Using LAMMPS with EAM, I obtained the mean nearest-neighbour distance and surface energy of 10 films with (11-20) faces that contain silver, listed in the table below.

| crystal | crystal structure | film | mean nearest-neighbour distance (Å) | surface energy (J/m²) |
|---|---|---|---|---|
| Ag(11-20) | P6_3/mmc | 5.7 Å | 2.7947 | 1.073 |
| Ag6Au(11-20) | R-3 | 11.4 Å | 2.8029 | 1.111 |
| AgAu(11-20) | WC type | 5.8 Å | 2.7328 | 1.112 |
| AlAg(11-20) | R-3m | 10.2 Å | 2.7877 | 1.126 |
| NiAg(11-20) | WC type | 8.2 Å | 2.5411 | 1.163 |
| Ag3Pd(11-20) | P-6m2 | 7.1 Å | 2.7401 | 1.207 |
| CoAg(11-20) | WC type | 8.1 Å | 2.5361 | 1.250 |
| AgAu2Pd(11-20) | P-6m2 | 5.8 Å | 2.6978 | 1.256 |
| Al6Ag(11-20) | R-3 | 3.8 Å | 2.7014 | 1.268 |
| CoCu2Ag(11-20) | P3m1 | 7.8 Å | 2.5163 | 1.422 |

Crystals with a larger mean nearest-neighbour distance tend to have a lower surface energy, although the trend is not without exceptions. For Al6Ag(11-20) and NiAg(11-20), the trend is reversed: Al6Ag(11-20) has the larger mean nearest-neighbour distance of the two (2.7014 Å and 2.5411 Å), but the surface energy of Al6Ag(11-20) (1.268 J/m²) is higher than that of NiAg(11-20) (1.163 J/m²).